The table lists the band gap, density and volume per atom of 15 crystals that contain tin. All values were calculated with PBE+D3(BJ) in Quantum ESPRESSO 7.5.

| crystal | structure | band gap (eV) | density (g/cm³) | volume per atom (Å³) |
|---|---|---|---|---|
| Sn4Te2Se5S | P3m1 | 0.000 | 6.121 | 26.2 |
| SnAs | rock salt | 0.000 | 6.869 | 23.4 |
| SnTe2 | P6_3mc | 0.000 | 6.832 | 30.3 |
| SnBiBr | P3m1 | 0.000 | 6.774 | 33.3 |
| Ga2CdSnO6 | P-3m1 | 0.000 | 6.256 | 12.4 |
| SnO | P4/nmm | 0.000 | 6.384 | 17.5 |
| Ba2SnPbH8 | P4mm | 0.195 | 5.523 | 15.2 |
| SnI4 | P2/c | 0.246 | 5.276 | 39.4 |
| SnPbO2 | P4/nmm | 0.539 | 7.857 | 18.9 |
| Cd4SiSnO8 | F-43m | 0.550 | 6.571 | 13.1 |
| SnSeS | P2_1/m | 0.614 | 5.283 | 24.1 |
| MgCd2SnO4 | Amm2 | 0.633 | 6.013 | 14.9 |
| SiSnC2 | I-42d | 1.306 | 5.518 | 12.9 |
| SnCl4 | P2/c | 2.265 | 3.149 | 27.5 |
| CaSnF4 | P4/nmm | 3.490 | 4.285 | 15.2 |

- Where the density is higher, the band gap is mostly smaller.
- SnPbO2 has a higher density than Sn4Te2Se5S, at 7.857 g/cm³ against 6.121 g/cm³. Yet its band gap is larger, at 0.539 eV against 0.000 eV.
- Of all entries, SnPbO2 shows the highest density (7.857 g/cm³). The lowest density belongs to SnCl4 (3.149 g/cm³).